Volume per atom and Young's modulus for a set of crystals that contain silicon

For 10 crystals that contain silicon, the table gives volume per atom and Young's modulus as calculated with PET-OMat-S in UPET.

```
crystal           structure  volume per atom (Å³)  Young's modulus (GPa)
SiGe2Pb                  P1                27.119                  67.10
Ba2SiGe3             C222_1                28.195                  50.09
TiRuSi4                R-3m                15.605                 146.20
HfCo2NiSi4               Pm                13.157                 146.93
Si4GeSn3               Fmm2                26.131                  86.17
LaCeCo2Si2             P4mm                19.368                 125.42
Ni5Pt3Si8                Cm                13.393                 177.09
Nb3Co3Si2Ge             P-6                13.842                 235.60
Mg3ZnSi2Ge2N8            P1                11.363                 244.00
TaNiSi         half-Heusler                15.085                 175.90
```

Ba2SiGe3 has the largest volume per atom, 28.195 Å³, and Mg3ZnSi2Ge2N8 the smallest, 11.363 Å³. A larger volume per atom tends to go with a lower Young's modulus. Nb3Co3Si2Ge and HfCo2NiSi4 run against this: Nb3Co3Si2Ge has the larger volume per atom (13.842 Å³ against 13.157 Å³), yet its Young's modulus is higher (235.60 GPa against 146.93 GPa). The mean volume per atom is 13.878 Å³ among the 3 crystals that contain nickel and 20.232 Å³ among the rest.

Whether each of these crystals can actually be made is not shown by such calculations, and some are known only on paper.